Each row gives the calculated density of states near the Fermi level, density and volume per atom of one of 12 crystals that contain hafnium (r2SCAN, VASP 6.6.1).

| crystal | structure | DOS within 0.2 eV of the Fermi level (states/eV per atom) | density (g/cm³) | volume per atom (Å³) |
|---|---|---|---|---|
| HfWN2 | P-3m1 | 0.2 | 14.923 | 10.86 |
| HfTiCN | P4/mmm | 0.3 | 9.472 | 11.06 |
| HfTiNb2C4 | C2/m | 0.3 | 8.468 | 11.28 |
| Hf2Ta3C5 | I4/mmm | 0.3 | 13.721 | 11.62 |
| Hf2TiC3 | P-3m1 | 0.1 | 10.419 | 11.71 |
| Hf3Ti3C4 | P3m1 | 0.4 | 8.774 | 13.76 |
| Hf2SiC | Imm2 | 0.7 | 11.351 | 14.52 |
| HfRuSi | P-62m | 0.4 | 11.009 | 15.47 |
| HfIrSi | P-62m | 0.4 | 14.135 | 15.62 |
| Hf2TiMoSi4 | Pm | 0.5 | 8.133 | 15.65 |
| Hf5NbC3 | P31m | 0.7 | 11.825 | 15.94 |
| MgHf | Cmcm | 1.1 | 7.669 | 21.96 |

Where the density of states near the Fermi level is higher, the volume per atom tends to be larger too. HfTiCN goes against this: its density of states near the Fermi level is higher than that of Hf2TiC3 (0.3 states/eV per atom against 0.1 states/eV per atom), yet its volume per atom is smaller (11.06 Å³ against 11.71 Å³). The volume per atom ranges from 10.86 Å³ for HfWN2 to 21.96 Å³ for MgHf.